We calculate distance to the site's neighbours and gap between filled and empty levels for 13 point defects in crystals that contain oxygen with PBEsol, running the unnamed code, and list the results below.

| crystal | crystal structure | defect | mean distance to neighbours (Å) | gap between filled and empty levels (eV) |
|---|---|---|---|---|
| SnSiO4 | C222_1 | Sb-doped, cell of 24 atoms | 1.987 | 0.39 |
| ScFeBi2O6 | R3 | 4.17% Cl | 2.859 | 0.00 |
| YVO4 | I4_1/a | S-doped, cell of 24 atoms | 2.142 | 1.58 |
| Na2GaCoO4 | C2/m | N-doped, cell of 32 atoms | 1.892 | 0.40 |
| SrHfTiPbO6 | Pmm2 | Ni-doped, cell of 40 atoms | 1.898 | 0.32 |
| Cd2SiGeO6 | R3 | Sb-doped, cell of 40 atoms | 2.021 | 0.00 |
| ScTaO4 | P2/c | 25% Hf | 2.083 | 0.00 |
| MgSb2O6 | P4_2/mnm | N-doped, cell of 36 atoms | 2.062 | 0.82 |
| Ba2LaTaO6 | R-3 | F-doped, cell of 30 atoms | 2.272 | 0.00 |
| Mg2GeO4 | spinel | Cd-doped, cell of 56 atoms | 2.226 | 2.70 |
| KNbO3 | Amm2 | Ru-doped, cell of 40 atoms | 1.965 | 0.53 |
| MgV2O6 | Amm2 | N-doped, cell of 36 atoms | 1.662 | 0.18 |
| Ca2Ta2O7 | Fd-3m | S-doped, cell of 44 atoms | 2.335 | 1.87 |

The distance to the site's neighbours is largest for ScFeBi2O6 with 4.17% Cl (2.859 Å) and smallest for N-doped MgV2O6 (1.662 Å). The distance to the site's neighbours does not follow the gap between filled and empty levels in any clear way here.